Formation energy, Fermi velocity and density of states near the Fermi level across crystals that contain aluminium

Here we collect 8 crystals that contain aluminium. For each, the formation energy, Fermi velocity and density of states near the Fermi level were calculated with r2SCAN, using VASP 6.6.1.

| crystal | formation energy (eV/atom) | mean Fermi velocity (×10⁵ m/s) | DOS within 0.2 eV of the Fermi level (states/eV per atom) |
|---|---|---|---|
| TiAl2Ag (P3m1) | −0.0321 | 2.428 | 0.886 |
| TaAlAgRu (F-43m) | −0.1140 | 2.684 | 0.894 |
| AlPd3 (Cu3Au type) | −0.6093 | 3.669 | 0.754 |
| TaAl2 (fluorite) | 0.5776 | 3.822 | 0.950 |
| TiTaAl2 (I4/mmm) | −0.3876 | 4.721 | 0.544 |
| Al2Ni (I4/mmm) | −0.4101 | 7.979 | 0.251 |
| GaAlSb2 (Cm) | −0.2404 | 9.756 | 0.362 |
| AlCuAgPd (F-43m) | −0.3227 | 11.342 | 0.309 |

- There is a general tendency for the formation energy to be higher in crystals whose density of states near the Fermi level is higher.
- Not every pair follows this. Although AlPd3 has a higher density of states near the Fermi level than AlCuAgPd (0.754 states/eV per atom against 0.309 states/eV per atom), its formation energy is lower (−0.6093 eV/atom against −0.3227 eV/atom).
- If we separate out the 3 crystals that contain tantalum, their formation energy averages 0.0253 eV/atom. For the rest, the average is −0.3229 eV/atom.